A table of maximum atomic spin moment and density for crystals of space group Pm-3m

This table gathers calculated values of maximum atomic spin moment and density for 6 crystals of space group Pm-3m. The calculations used vdW-DF-C09 and were run in SIESTA 5.4.2. Mean atomic masses are taken from the chemical formulas rather than from the calculations.

| crystal | max. spin moment of an atom (μB) | density (g/cm³) | mean atomic mass (u) |
|---|---|---|---|
| Ni4N | 0.617 | 8.25 | 49.76 |
| Fe4N | 2.906 | 7.66 | 47.48 |
| Sr3VO4 | 2.672 | 5.16 | 47.22 |
| Mn4N | 2.888 | 7.68 | 46.75 |
| Ti3CrN4 | 2.094 | 5.68 | 31.45 |
| Mg3VO4 | 2.369 | 4.08 | 23.48 |

Crystals with a higher density tend to have a higher mean atomic mass as well. Mn4N and Fe4N go against this trend: Mn4N has the higher density of the two (7.68 g/cm³ against 7.66 g/cm³), yet its mean atomic mass is lower (46.75 u against 47.48 u). Among these crystals, Ni4N has the highest density (8.25 g/cm³) and Mg3VO4 the lowest (4.08 g/cm³).